## Maximum shift of a host atom and defect formation energy of antimony interstitials in crystals that contain antimony

Calculations with r2SCAN in VASP give the maximum shift of a host atom and defect formation energy of the 8 antimony interstitials in crystals that contain antimony shown in the table.

```
crystal,crystal structure,defect,max. shift of a host atom (Å),defect formation energy (eV)
BaPtSb,P-6m2,"Sb interstitial, cell of 25 atoms",2.646,1.498
Zr4GeSb7,Pm,"Sb interstitial, cell of 25 atoms",2.237,5.615
GaInSb2,R3m,"Sb interstitial, cell of 29 atoms",1.518,2.607
GaBSb2,P-4m2,"Sb interstitial, cell of 33 atoms",1.464,3.200
Al5GaSb6,P3m1,"Sb interstitial, cell of 37 atoms",1.429,3.436
Al5SbAs2P2,Imm2,"Sb interstitial, cell of 31 atoms",1.102,4.204
LaSb,rock salt,"Sb interstitial, cell of 33 atoms",0.273,6.171
ScNiSb,half-Heusler,"Sb interstitial, cell of 25 atoms",0.216,5.905
```

The defect formation energy broadly runs against the maximum shift of a host atom: crystals whose maximum shift of a host atom is larger mostly have a lower defect formation energy. Although the maximum shift of a host atom of the Sb interstitial in Zr4GeSb7 is larger than that of the Sb interstitial in GaBSb2 (2.237 Å against 1.464 Å), its defect formation energy is higher (5.615 eV against 3.200 eV). The Sb interstitial in BaPtSb has the lowest defect formation energy (1.498 eV), and the Sb interstitial in LaSb the highest (6.171 eV). All defects are neutral. Their energies are given for atoms exchanged with the pure elements.